# Calculated lattice parameter a, density and formation energy of crystals of space group F-43m that contain hydrogen

For 6 crystals of space group F-43m that contain hydrogen, the lattice parameter a, density and formation energy were calculated with PET-MAD-S 1.6, using UPET 0.3.1. The table collects the results. The column of mean atomic masses is derived from the formulas rather than computed.

| crystal | a (Å) | mean atomic mass (u) | density (g/cm³) | formation energy (eV/atom) |
|---|---|---|---|---|
| KBH4 | 6.6061 | 8.99 | 1.243 | −0.42 |
| InBH4S | 6.5235 | 23.10 | 3.869 | 0.15 |
| BaAlCuH6 | 7.4989 | 25.99 | 3.684 | −0.17 |
| CsNaGeH6 | 8.3462 | 26.06 | 2.680 | 0.05 |
| BaAlAgH6 | 7.7719 | 30.91 | 3.937 | −0.20 |
| BaAlAuH6 | 7.7294 | 40.81 | 5.284 | −0.15 |

There is a tendency for the mean atomic mass to be higher in crystals whose lattice parameter a is larger. CsNaGeH6 and BaAlAuH6 go against the tendency. With 8.3462 Å against 7.7294 Å, the lattice parameter a of CsNaGeH6 is larger, while its mean atomic mass, 26.06 u, is lower than that of BaAlAuH6, 40.81 u.